Computed formation energy, net spin moment per atom and volume per atom for crystals that contain chromium

For 19 crystals that contain chromium, the formation energy, net spin moment per atom and volume per atom given here were obtained from PBE+U calculations carried out with VASP. The column of mean atomic masses is taken from the formulas and does not come from the calculations.

| crystal | formation energy (eV/atom) | mean atomic mass (u) | net moment per atom (μB) | volume per atom (Å³) |
|---|---|---|---|---|
| BaNaCrF6 (P-31c) | -3.487 | 36 | 0.33 | 16.8 |
| LaCrO3 (Pnma) | -3.197 | 48 | 0.00 | 12.3 |
| Ba3LuCrO6 (R-3c) | -3.150 | 67 | 0.00 | 16.1 |
| Sr3HfCr2O9 (C2/m) | -2.999 | 46 | 0.13 | 12.4 |
| Ba3SrCrO6 (C2/c) | -2.806 | 59 | 0.18 | 16.9 |
| CaCrB2O6 (R-3) | -2.768 | 21 | 0.20 | 10.5 |
| Cs4CrCuF8 (I4/mcm) | -2.738 | 57 | 0.34 | 20.6 |
| Ba4Cr2O7 (Cmce) | -2.717 | 59 | 0.00 | 16.8 |
| CsCr3F10 (Fm-3m) | -2.607 | 34 | 0.64 | 11.9 |
| Mg3Cr2O7 (Cmcm) | -2.458 | 24 | 0.33 | 10.3 |
| Ba4Cr6MoO16 (Fmm2) | -2.384 | 45 | 0.00 | 19.5 |
| CrPbBO4 (Pnma) | -2.344 | 48 | 0.00 | 12.9 |
| Na3VCr3O8 (C2/m) | -2.311 | 27 | 0.13 | 11.4 |
| Ba2CrSn2O8 (P4bm) | -2.297 | 53 | 0.15 | 18.5 |
| Li5CrFe4O10 (R-3m) | -2.048 | 24 | 0.15 | 9.4 |
| CrFeO3 (R-3) | -2.029 | 31 | 0.40 | 10.4 |
| Na3LiCrO4 (P-1) | -1.957 | 21 | 0.22 | 13.1 |
| CrWO5 (P4/n) | -1.939 | 45 | 0.29 | 13.0 |
| Na4CrFe3O8 (P-1) | -1.926 | 27 | 0.12 | 10.9 |

The volume per atom ranges from 9.4 Å³ for Li5CrFe4O10 up to 20.6 Å³ for Cs4CrCuF8. In general, a larger volume per atom goes along with a higher mean atomic mass in this set. This is not without exceptions. Na3LiCrO4, whose volume per atom of 13.1 Å³ is larger than that of CrFeO3 (10.4 Å³), has a mean atomic mass of 21 u, which is lower than the 31 u of CrFeO3. Ba4Cr6MoO16 and Ba3LuCrO6 likewise depart from the tendency, since Ba4Cr6MoO16 has the larger volume per atom (19.5 Å³ versus 16.1 Å³) while its mean atomic mass of 45 u is lower than the 67 u found for Ba3LuCrO6. Among the 6 crystals that contain barium, the volume per atom averages 17.4 Å³, whereas the others give a mean of 12.2 Å³. CrPbBO4 and Na3LiCrO4 nearly match in volume per atom, at 12.9 Å³ and 13.1 Å³, but not in mean atomic mass, where they give 48 u and 21 u.